## Computed density and mean nearest-neighbour distance for crystals of three elements

Listed here are 7 crystals of three elements together with their density and mean nearest-neighbour distance, which were computed with PBEsol using CP2K.

| crystal | structure | density (g/cm³) | mean nearest-neighbour distance (Å) |
|---|---|---|---|
| Zn4Se3S | P3m1 | 5.021 | 2.4041 |
| Mg2GeO4 | spinel | 4.214 | 1.8925 |
| Al4AsN3 | P-43m | 3.543 | 2.0176 |
| YNbO4 | Cmmm | 5.170 | 2.0221 |
| Sn2SeS | R-3m | 5.562 | 2.9581 |
| TaVRu2 | P4/mmm | 12.504 | 2.6069 |
| HfTiB2 | Pmc2_1 | 8.857 | 2.1187 |

At one end of the range stands Sn2SeS, whose mean nearest-neighbour distance of 2.9581 Å is the largest in the table, and at the other end Mg2GeO4, with 1.8925 Å. The mean nearest-neighbour distance and the density tend to rise together: where the mean nearest-neighbour distance is larger, the density is mostly higher too. This is not without exceptions. Zn4Se3S, whose mean nearest-neighbour distance of 2.4041 Å is larger than that of YNbO4 (2.0221 Å), has a density of 5.021 g/cm³, which is lower than the 5.170 g/cm³ of YNbO4.